### Table of densities of states near the Fermi level for crystals of two elements

The table lists the densities of states near the Fermi level of 16 crystals of two elements, calculated with LAK in VASP 6.6.1. Relaxation of the structures was done separately, with LDA. Unlike the other columns, the mean atomic mass comes from the formula alone.

| crystal | DOS within 0.2 eV of the Fermi level (states/eV per atom) | mean atomic mass (u) |
|---|---|---|
| WO2 (rutile) | 0.223 | 71.95 |
| W4N3 (I4/mmm) | 0.657 | 111.05 |
| LiPt7 (Fm-3m) | 1.078 | 171.56 |
| MgSc7 (P-6m2) | 1.740 | 42.37 |
| Au5Sn (R32) | 0.247 | 183.93 |
| Al5Ni2 (R-3m) | 0.323 | 36.04 |
| VO2 (rutile) | 0.794 | 27.65 |
| Ge3C (R3m) | 0.117 | 57.48 |
| NbO2 (rutile) | 0.454 | 41.63 |
| Mo4N3 (I4/mmm) | 0.883 | 60.83 |
| MnIr (P4/mmm) | 0.706 | 123.58 |
| NiSe (NiAs type) | 0.585 | 68.83 |
| Au5Sb (R32) | 0.259 | 184.44 |
| Li2Cl3 (R-3c) | 0.987 | 24.05 |
| CuH2 (rutile) | 0.154 | 21.85 |
| Au2Cl3 (R-3c) | 0.861 | 100.06 |

The density of states near the Fermi level ranges from 0.117 states/eV per atom for Ge3C to 1.740 states/eV per atom for MgSc7. No clear link between density of states near the Fermi level and mean atomic mass appears in these data.